Calculated values of maximum gap near the Fermi level and maximum atomic spin moment for 6 point defects in crystals that contain aluminium are given below. All runs used LDA in SIESTA. Before these runs, the structures had been relaxed using PBE.

```
crystal    crystal structure                        defect  max. gap near the Fermi level (eV)  max. spin moment of an atom (μB)
Al2O3                   R-3c    Cd-doped, cell of 40 atoms                                 4.6                              0.11
ScAlO3                   R3c    Cd-doped, cell of 40 atoms                                 4.2                              0.10
ScAl2InO6                 R3  In vacancy, cell of 39 atoms                                 3.1                              0.46
Al3InO6                   R3                       4.17% N                                 2.4                              0.61
AlGaO3                    Cm                       16.7% N                                 2.2                              0.71
MgAlGaO4                 R3m                       6.25% N                                 1.8                              0.74
```

In most cases, a crystal with a larger maximum atomic spin moment showed a smaller maximum gap near the Fermi level. Cd-doped Al2O3 and Cd-doped ScAlO3 were one exception. Although Cd-doped Al2O3 had the larger maximum atomic spin moment (0.11 μB, against 0.10 μB for Cd-doped ScAlO3), its maximum gap near the Fermi level of 4.6 eV was larger than the 4.2 eV of Cd-doped ScAlO3. The maximum atomic spin moment was largest for MgAlGaO4 with 6.25% N (0.74 μB) and smallest for Cd-doped ScAlO3 (0.10 μB).